The table lists band gap on the k-point mesh and volume per atom for 17 crystals that contain manganese, calculated with PBE+U in VASP 6.6.1. A gap below 0.1 eV counts as zero.

```
crystal               gap on the k-point mesh (eV)  volume per atom (Å³)
Sr4MnIrO8 (P4/mmm)                            0.00                 13.92
Ba3Mn2O5F2 (I4/mmm)                           0.00                 15.42
NaMnHg2F7 (Imma)                              1.07                 15.28
Mn5CrO8 (P1)                                  0.96                 11.61
Rb2KMn3F9 (P6_3/mmc)                          3.94                 16.50
V2MnAs2O10 (Fdd2)                             1.79                 12.19
Na3Mn2O4 (Fddd)                               0.00                 14.53
MnCrSnO6 (P4_2nm)                             0.56                 10.75
MnI2O6 (P2_1)                                 2.62                 16.59
V2MnCu2O8 (P-1)                               0.48                 14.21
Mn2Te3O8 (C2/c)                               2.63                 16.56
Mn2CrCu6F18 (P-3m1)                           0.00                 12.61
ErMn2F8 (I-42m)                               0.00                 12.76
Na11Li3Mn2O9 (P3)                             0.90                 13.90
MnCr2Ge2O6 (Pnnm)                             1.34                 12.85
Ba2LuMn3O7 (Pmmm)                             0.00                 14.32
Na3TaMn2O6 (Fddd)                             3.01                 11.95
```

No clear link between the band gap on the k-point mesh and the volume per atom appears here.